The table lists the gap between filled and empty levels and maximum atomic spin moment of 8 point defects in crystals that contain nitrogen, calculated with AM05 in VASP. The geometries used here come from an earlier relaxation with PBEsol.

| crystal | crystal structure | defect | gap between filled and empty levels (eV) | max. spin moment of an atom (μB) |
|---|---|---|---|---|
| Mg3NF3 | Pm-3m | N interstitial, cell of 29 atoms | 0.00 | 0.3 |
| Si3N4 | P31c | N vacancy (site 4 of 4), cell of 27 atoms | 0.00 | 0.1 |
| AlN | zinc blende | C-doped, cell of 54 atoms | 0.00 | 0.3 |
| Ge2SiN4 | Pm | 12.5% O | 0.00 | 0.3 |
| NaScNCl | R3m | Sc-on-Na antisite, cell of 52 atoms | 0.24 | 0.5 |
| Si3Ge3N8 | R3 | C-doped, cell of 28 atoms | 0.61 | 0.3 |
| Ge2N2O | Cmc2_1 | P-doped, cell of 30 atoms | 0.72 | 0.4 |
| Si2GeN4 | P2_1/m | N interstitial, cell of 29 atoms | 0.80 | 0.5 |

As a rule, the gap between filled and empty levels is larger for the crystals whose maximum atomic spin moment is larger. The Sc-on-Na antisite in NaScNCl departs from the tendency relative to P-doped Ge2N2O: a larger maximum atomic spin moment (0.5 μB against 0.4 μB) with a smaller gap between filled and empty levels (0.24 eV against 0.72 eV).